In this example, the unnamed code and PBEsol were used to calculate the density of states near the Fermi level, mean nearest-neighbour distance and surface energy for 7 films with (010) faces, and the results are collected in the table below.

```
crystal	crystal structure	film	DOS within 0.2 eV of the Fermi level (states/eV per atom)	mean nearest-neighbour distance (Å)	surface energy (J/m²)
AlSb(010)	Cm	9.6 Å	0.23	2.695	0.394
NiCuAgSn(010)	P2_1/m	4.3 Å	0.63	2.548	1.071
CoIr2Ru(010)	Cm	6.7 Å	1.59	2.517	3.400
TiAl4Co(010)	Amm2	9.8 Å	0.67	2.512	1.728
NiPdGe2(010)	P2_1/m	5.3 Å	0.44	2.339	1.435
Hf2NbVN4(010)	Cm	7.8 Å	0.47	2.053	2.764
UReB4(010)	Cmmm	4.6 Å	0.77	1.990	3.084
```

Looking down the column, CoIr2Ru(010) has the highest surface energy in the table (3.400 J/m²), while AlSb(010) has the lowest (0.394 J/m²). As a general pattern, the surface energy tends to be higher where the density of states near the Fermi level is higher. Some crystals may not follow it. Exceptions do occur, such as NiCuAgSn(010) compared with NiPdGe2(010). With 0.63 states/eV per atom against 0.44 states/eV per atom, NiCuAgSn(010) has the higher density of states near the Fermi level, but its surface energy (1.071 J/m²) is lower than that of NiPdGe2(010) (1.435 J/m²).